# Calculated density of states near the Fermi level and Fermi velocity of crystals that contain platinum

Calculated with PBE+SOC in FLEUR MaX-R8.1, the density of states near the Fermi level and Fermi velocity of 11 crystals that contain platinum are collected in the table below. Relaxation of the crystal structures had been carried out with PBEsol beforehand. The column for mean atomic mass follows from each formula and is not an output of the calculations.

| crystal | DOS within 0.2 eV of the Fermi level (states/eV per atom) | mean Fermi velocity (×10⁵ m/s) | mean atomic mass (u) |
|---|---|---|---|
| TiPtSi2 (Pmmm) | 0.545 | 4.3 | 75 |
| NbPtSi2 (Pmmm) | 0.579 | 4.7 | 86 |
| PtTe (WC type) | 0.575 | 4.9 | 161 |
| TaPtSi2 (P4/mmm) | 0.508 | 5.1 | 108 |
| CdPt (WC type) | 0.551 | 6.6 | 154 |
| CuPt (WC type) | 0.441 | 6.7 | 129 |
| AlCuAgPt (Pmmm) | 0.371 | 6.8 | 98 |
| Li2Pt (P6/mmm) | 0.243 | 7.5 | 70 |
| MgPt (WC type) | 0.466 | 7.8 | 110 |
| PtSn2 (fluorite) | 0.344 | 8.4 | 144 |
| Ga2Pt (antifluorite) | 0.383 | 10.1 | 112 |

Fermi velocity ranges from 4.3 ×10⁵ m/s for TiPtSi2 up to 10.1 ×10⁵ m/s for Ga2Pt. As a general tendency, a higher Fermi velocity goes with a lower density of states near the Fermi level in this table. Against the tendency, Ga2Pt shows a higher Fermi velocity than Li2Pt (10.1 ×10⁵ m/s vs. 7.5 ×10⁵ m/s), while its density of states near the Fermi level is higher (0.383 states/eV per atom vs. 0.243 states/eV per atom). Of the crystals in the table, 3 contain silicon. Their mean Fermi velocity is 4.7 ×10⁵ m/s, compared with 7.3 ×10⁵ m/s for the remainder.